## Density and volume per atom of crystals that contain germanium

Here we list 20 crystals that contain germanium together with their density and volume per atom. The values are results of r2SCAN calculations that we run in the unnamed plane-wave code. The mean atomic mass needs no calculation, since the formula fixes it. Whether all of these crystals can be made remains open, since calculations of this kind do not show it. Some exist only on paper.

```
crystal	structure	density (g/cm³)	volume per atom (Å³)	mean atomic mass (u)
GeSn3O8	I-42m	7.11	10.8	46.4
NiPtSiGe	P2_1	10.30	14.3	88.6
MgGeN2	P3m1	4.35	11.9	31.2
NiPtGe	Pmmn	13.02	13.9	108.8
PdGe	Pnma	9.21	16.1	89.5
HfCo4Ge6	I-42m	8.77	14.6	77.3
Ge3Sb4	P31c	5.30	31.5	100.7
Ga2SiGeO7	Cm	4.83	11.0	32.0
RbGe2AsBr2	P-6m2	4.55	28.3	77.6
GeSn2Te4	C2/m	6.17	31.5	117.2
InGeB	P6_3/mmc	5.78	19.0	66.1
GeSn2As4	P2_1/m	4.71	30.7	87.1
Zn2SiGeN4	P2_1	5.25	11.4	35.9
Si3GeSn	R3m	3.92	23.4	55.1
ScGeSbSe4	I-4m2	5.29	24.9	79.3
TiSiGe	Pnma	5.49	15.0	49.5
MoGeH2O6	R-3	5.55	8.0	26.7
NiPtGe2	Pmn2_1	11.05	15.0	99.8
CoNi3SiGe3	Pm	7.78	12.8	60.1
VW3Si6Ge2	C2/m	9.29	13.6	76.4
```

Ge3Sb4 and NiPtGe2 show that a similar mean atomic mass (100.7 u and 99.8 u) can go with clearly different volumes per atom (31.5 Å³ and 15.0 Å³). Most crystals that have a higher mean atomic mass also show a larger volume per atom. The tendency does not hold for NiPtGe and RbGe2AsBr2. With 108.8 u against 77.6 u, NiPtGe has the higher mean atomic mass, yet its volume per atom (13.9 Å³) is smaller than that of RbGe2AsBr2 (28.3 Å³). On average, the volume per atom comes to 9.9 Å³ for the 3 crystals that contain oxygen and to 19.3 Å³ for the rest.